Using FLEUR at the LDA level, we obtain the densities of states near the Fermi level of 7 crystals that contain indium, listed in the table. We first relax all structures with r2SCAN and then run the calculations on them. The formula fixes the mean atomic mass, so this column is not a calculated result.

```
crystal     structure  mean atomic mass (u)  DOS within 0.2 eV of the Fermi level (states/eV per atom)
In2Ni6BiSb       Pmm2                    91                                                        0.6
In2TeO2        I4/mmm                    78                                                        0.2
InCuAg2        I4/mmm                    99                                                        0.3
InBSb2           C222                    92                                                        0.5
GaIn2Sb3        P-3m1                   111                                                        0.6
TiInP2         P4/mmm                    56                                                        0.5
In3Cu2          P-3m1                    94                                                        0.4
```

In this table the mean atomic mass and the density of states near the Fermi level show no clear relation. Averaging over the 3 crystals that contain antimony, we obtain a density of states near the Fermi level of 0.6 states/eV per atom. The remaining crystals average 0.3 states/eV per atom.